Values of substitution energy and distance to the site's neighbours are given for 17 point defects in crystals that contain hafnium. All were calculated with PET-OMat-S in UPET.

\begin{tabular}{lrrrr}
\hline
crystal & crystal structure & defect & substitution energy (eV) & mean distance to neighbours (Å) \\
\hline
HfZn2 & cubic Laves & Sc-doped, cell of 24 atoms & -0.2 & 3.0954 \\
Hf3N4 & Fd-3m & Bi-doped, cell of 28 atoms & 6.1 & 2.2448 \\
Hf4C3N & Cmmm & S-doped, cell of 32 atoms & 1.9 & 2.4705 \\
HfW2 & cubic Laves & Zr-doped, cell of 24 atoms & 0.0 & 3.1990 \\
HfSiC2 & R3m & Y-doped, +2.25\% biaxial strain in the (0001) plane, cell of 28 atoms & 1.6 & 2.3069 \\
ZrHfS4 & P2\_1/m & Sb-doped, cell of 24 atoms & 4.7 & 2.7390 \\
ZrHfGe2O8 & I-4 & Al-doped, cell of 24 atoms & -1.4 & 1.8109 \\
ZrHfC2 & R-3m & N-doped, cell of 28 atoms & -2.3 & 2.3403 \\
HfSi2SnO8 & I-4m2 & Sb-doped, cell of 48 atoms & 1.6 & 2.2490 \\
HfNi3 & P6\_3/mmc & Ta-doped, cell of 24 atoms & 0.6 & 2.6165 \\
HfNbW2C3 & R3m & Ti-doped, cell of 28 atoms & -0.1 & 2.1477 \\
HfNbAl6 & C2/m & Fe-doped, cell of 24 atoms & 0.9 & 2.8108 \\
HfTiSi4 & Amm2 & Zr-doped, cell of 54 atoms & -0.3 & 2.7955 \\
Hf2SiGeO8 & I-4 & La-doped, cell of 24 atoms & 3.0 & 2.4318 \\
ZrHfC & Pmn2\_1 & W-doped, cell of 24 atoms & 0.7 & 2.1660 \\
Zr3HfCN3 & Pmmm & W-doped, cell of 32 atoms & 3.9 & 2.2993 \\
Hf3CN2 & Immm & B-doped, cell of 30 atoms & 0.8 & 2.3004 \\
\hline
\end{tabular}

The highest substitution energy in the table belongs to Bi-doped Hf3N4 (6.1 eV), the lowest substitution energy to N-doped ZrHfC2 (-2.3 eV). In this set, the substitution energy shows no clear dependence on the distance to the site's neighbours. Mean substitution energy: 3.2 eV for the 4 crystals that contain nitrogen, 0.7 eV for the rest.

The defects are neutral. Their energies refer to atoms exchanged with the pure elements.